Using UPET with PET-MAD-S 1.6, we calculated the Young's modulus, maximum zone-centre phonon frequency without LO shift and density of 12 crystals that contain niobium. Here are the numbers.

\begin{tabular}{lrrr}
\hline
crystal & Young's modulus (GPa) & max. phonon at Γ, no LO shift (cm⁻¹) & density (g/cm³) \\
\hline
TaNb3 (Fm-3m) & 48.51 & 185 & 10.47 \\
TaNbAl4 (P2) & 84.55 & 354 & 6.39 \\
Ta2Nb5VN8 (P3m1) & 112.64 & 678 & 8.08 \\
NbVRuC (P-6m2) & 196.50 & 635 & 8.48 \\
NbRu2 (cubic Laves) & 219.95 & 312 & 10.63 \\
NbVSiC (R3m) & 238.93 & 652 & 5.99 \\
ScNbB2 (Pmn2\_1) & 339.10 & 653 & 5.45 \\
Ti2NbN3 (P-3m1) & 343.78 & 565 & 6.43 \\
Nb2W2CN (P4mm) & 351.06 & 639 & 12.56 \\
Nb2AlN3 (C2/m) & 368.94 & 701 & 7.08 \\
TaNb3N4 (P-6m2) & 439.49 & 668 & 10.03 \\
TiNbN2 (P-3m1) & 458.28 & 695 & 6.95 \\
\hline
\end{tabular}

The maximum zone-centre phonon frequency without LO shift and the Young's modulus mostly move together here. A crystal with a higher maximum zone-centre phonon frequency without LO shift usually also has a higher Young's modulus. For Ta2Nb5VN8 against Ti2NbN3 it works the other way: the higher maximum zone-centre phonon frequency without LO shift belongs to Ta2Nb5VN8 (678 cm⁻¹ against 565 cm⁻¹), but the Young's modulus of Ta2Nb5VN8 is lower (112.64 GPa against 343.78 GPa).